## Crystals of space group Amm2 compared by minimum direct gaps

Below are 9 crystals of space group Amm2. Their minimum direct gaps were calculated using HSE06@PBE as implemented in GPAW. Before the calculations, the structures were relaxed using PBEsol. Note on the columns: the mean atomic mass is taken from the formula, not calculated.

| crystal | minimum direct gap (eV) | mean atomic mass (u) |
|---|---|---|
| NaLiB2H8 | 7.902 | 4.97 |
| CsNaTa2O6 | 4.352 | 61.38 |
| KNaTa2O6 | 4.173 | 52.00 |
| RbNaTa2O6 | 4.132 | 56.64 |
| ZrSnPb2O6 | 3.385 | 72.03 |
| Mg3CdO4 | 3.229 | 31.17 |
| MgZnCd2Se4 | 1.973 | 78.80 |
| Zn3HgTe4 | 1.435 | 113.39 |
| Cs2SnPbBr5Cl | 1.265 | 102.67 |

NaLiB2H8 has the largest minimum direct gap in the table (7.902 eV), and Cs2SnPbBr5Cl the smallest minimum direct gap (1.265 eV). Crystals with a larger minimum direct gap tend to have a lower mean atomic mass. Compare CsNaTa2O6 and Mg3CdO4: 4.352 eV against 3.229 eV for the minimum direct gap, but 61.38 u against 31.17 u for the mean atomic mass, so the mean atomic mass of CsNaTa2O6 is higher despite its larger minimum direct gap.